**Crystals of space group P4/mmm that contain oxygen: shear modulus and mean nearest-neighbour distance**

The table below gives the shear modulus and mean nearest-neighbour distance of 8 crystals of space group P4/mmm that contain oxygen, calculated with SevenNet-0 in SevenNet.

\begin{tabular}{lrr}
\hline
crystal & shear modulus (GPa) & mean nearest-neighbour distance (Å) \\
\hline
K6IBrO2 & 13 & 2.877 \\
La2ScTiO6 & 53 & 2.146 \\
ZrTiPb2O6 & 75 & 2.170 \\
Ca2VNiO6 & 66 & 2.017 \\
SrCaNb2O6 & 62 & 2.194 \\
TiCrPb2O6 & 52 & 2.116 \\
CaOsSeO2 & 21 & 2.256 \\
MgZnCd2O4 & 49 & 2.292 \\
\hline
\end{tabular}

The shear modulus runs from 13 GPa for K6IBrO2 up to 75 GPa for ZrTiPb2O6. Compare mean nearest-neighbour distance and shear modulus and you find that the larger the mean nearest-neighbour distance, the lower the shear modulus, in most but not all cases. A counterexample is ZrTiPb2O6, which has a larger mean nearest-neighbour distance than TiCrPb2O6 (2.170 Å against 2.116 Å) and still a shear modulus that is higher (75 GPa against 52 GPa).